The following table gives calculated band gap, mean nearest-neighbour distance, density of states near the Fermi level and Fermi velocity for 9 crystals that contain strontium. The calculations used PBE+D3(BJ) and were carried out in VASP. Expect band gaps from PBE+D3(BJ) to be smaller than measured values in most cases.

| crystal | band gap (eV) | mean nearest-neighbour distance (Å) | DOS within 0.2 eV of the Fermi level (states/eV per atom) | mean Fermi velocity (×10⁵ m/s) |
|---|---|---|---|---|
| SrCd (CsCl type) | 0.000 | 3.4631 | 0.7 | 5.763 |
| SrLi (CsCl type) | 0.000 | 3.6029 | 1.0 | 4.911 |
| SrGaCu2 (R-3m) | 0.000 | 2.6111 | 0.5 | 6.285 |
| SrHg (CsCl type) | 0.000 | 3.4159 | 0.6 | 6.352 |
| SrMg (CsCl type) | 0.000 | 3.5655 | 0.9 | 4.707 |
| Sr2N (R-3m) | 0.000 | 2.5950 | 0.3 | 4.438 |
| SrN2 (I4/mmm) | 0.000 | 1.6705 | 0.5 | 5.139 |
| SrGeAs2 (P3m1) | 0.000 | 2.5430 | 0.6 | 1.948 |
| SrGaAg2 (R-3m) | 0.000 | 2.8284 | 0.5 | 6.796 |

The mean nearest-neighbour distance spans a range from 1.6705 Å for SrN2 up to 3.6029 Å for SrLi. Sorting by density of states near the Fermi level and by mean nearest-neighbour distance gives broadly similar orders, since crystals with a higher density of states near the Fermi level tend to have a larger mean nearest-neighbour distance. When SrGeAs2 and SrGaAg2 are compared, the tendency is reversed: SrGeAs2 has the higher density of states near the Fermi level, 0.6 states/eV per atom against 0.5 states/eV per atom, yet its mean nearest-neighbour distance is smaller, 2.5430 Å against 2.8284 Å.